We calculate the band gaps of 7 crystals with the half-Heusler structure with WC, using FLEUR MaX-R8.1, and collect the values in the table below. A relaxation with LDA precedes these calculations and supplies the crystal structures. We take the mean atomic mass from the formula, not from the calculations.

| crystal | mean atomic mass (u) | band gap (eV) |
|---|---|---|
| CsKO | 63 | 1.9 |
| SrClF | 47 | 6.1 |
| PbClF | 87 | 3.7 |
| BaClF | 64 | 6.2 |
| LiPbBi | 141 | 0.0 |
| CaClF | 32 | 6.2 |
| LiMgBi | 80 | 0.6 |

With only one element exchanged down its group, the band gap changes direction along the way: CaClF 6.2 eV, SrClF 6.1 eV, BaClF 6.2 eV. The table shows a tendency for the band gap to decrease as the mean atomic mass increases.

Counter to this tendency, the band gap of BaClF (6.2 eV) is larger than that of SrClF (6.1 eV), even though the mean atomic mass of BaClF is higher (64 u vs 47 u). Averaged over the 4 crystals that contain chlorine, the band gap is 5.5 eV, compared with 0.8 eV for the rest.